## Data set of ionisation energy and band gap for sheets that contain lithium

For 7 sheets that contain lithium, the table reports the ionisation energy and band gap. These are calculated values: VASP was used with HSE06 throughout. All crystal structures in this set come from an earlier relaxation with PBE.

```
crystal  ionisation energy (eV)  band gap (eV)
LiGaCl4                    8.84          4.782
LiAlI4                     6.68          2.554
LiScCl4                    8.82          4.652
LiInCl4                    9.06          4.889
LiAlCl4                    8.61          6.011
LiAlBr4                    7.69          4.366
LiGaBr4                    7.87          3.285
```

Crystals with a higher ionisation energy mostly have a larger band gap as well, though not in every case. Compare LiGaCl4 with LiAlCl4. Although LiGaCl4 has the higher ionisation energy (8.84 eV, against 8.61 eV for LiAlCl4), its band gap of 4.782 eV is smaller than the 6.011 eV of LiAlCl4. The highest ionisation energy in the table belongs to LiInCl4, at 9.06 eV. The lowest belongs to LiAlI4, at 6.68 eV. The 4 crystals that contain chlorine have a mean ionisation energy of 8.83 eV, and the others one of 7.41 eV.